### Calculated densities of states near the Fermi level of crystals with the cubic perovskite structure that contain oxygen

The table below lists the densities of states near the Fermi level of 9 crystals with the cubic perovskite structure that contain oxygen, calculated with PBE in GPAW 26.7.0. The crystal structures used in these calculations had previously been relaxed with PBEsol. Unlike the other columns, the mean atomic mass is not a result of the calculations but is obtained from the formula of each crystal.

\begin{tabular}{lrr}
\hline
crystal & mean atomic mass (u) & DOS within 0.2 eV of the Fermi level (states/eV per atom) \\
\hline
CaVO3 & 27.80 & 0.30 \\
CaNbO3 & 36.20 & 0.24 \\
BaFeO3 & 48.23 & 0.23 \\
BaNbO3 & 55.65 & 0.25 \\
BaMoO3 & 56.26 & 0.38 \\
TiBiO3 & 60.97 & 0.46 \\
NbPbO3 & 69.62 & 0.39 \\
RuPbO3 & 71.25 & 0.54 \\
RuBiO3 & 71.61 & 0.71 \\
\hline
\end{tabular}

Of all entries, RuBiO3 has the highest density of states near the Fermi level and BaFeO3 the lowest density of states near the Fermi level, at 0.71 states/eV per atom and 0.23 states/eV per atom respectively. Crystals with a higher density of states near the Fermi level tend to have a higher mean atomic mass as well, although the trend is not without exceptions. An exception is CaVO3. Its density of states near the Fermi level (0.30 states/eV per atom) is higher than that of BaFeO3 (0.23 states/eV per atom), yet its mean atomic mass, 27.80 u, is lower than the 48.23 u of BaFeO3.